Here we list 10 crystals of space group F-43m together with their volume per atom and formation energy. The values are results of PBE calculations that we run in SIESTA. Unlike the other values, the mean atomic mass follows directly from the formula.

| crystal | mean atomic mass (u) | volume per atom (Å³) | formation energy (eV/atom) |
|---|---|---|---|
| NiCu2Ag | 73.41 | 13.1 | 0.1782 |
| ZnFeCoSi | 52.06 | 12.2 | -0.0165 |
| LiIn2Ge | 77.30 | 23.2 | -0.0249 |
| AlAgRhRu | 84.71 | 14.9 | -0.0366 |
| BaInCuH6 | 35.75 | 13.2 | -0.1009 |
| BaGaCuH6 | 30.74 | 12.0 | -0.1207 |
| MgGaAgPt | 99.24 | 16.7 | -0.3624 |
| Li2CuSb | 49.80 | 16.2 | -0.4106 |
| LuYAuOs | 162.77 | 20.6 | -0.5007 |
| BaSrFeH6 | 31.87 | 12.6 | -0.5790 |

LiIn2Ge shows the largest volume per atom in the table, at 23.2 Å³, while BaGaCuH6 has the smallest, at 12.0 Å³. The table shows a tendency for volume per atom and mean atomic mass to rise together. The tendency does not hold for LiIn2Ge and MgGaAgPt. With 23.2 Å³ against 16.7 Å³, LiIn2Ge has the larger volume per atom, yet its mean atomic mass (77.30 u) is lower than that of MgGaAgPt (99.24 u). For the 3 crystals that contain barium, the mean volume per atom is 12.6 Å³. For all others it is 16.7 Å³.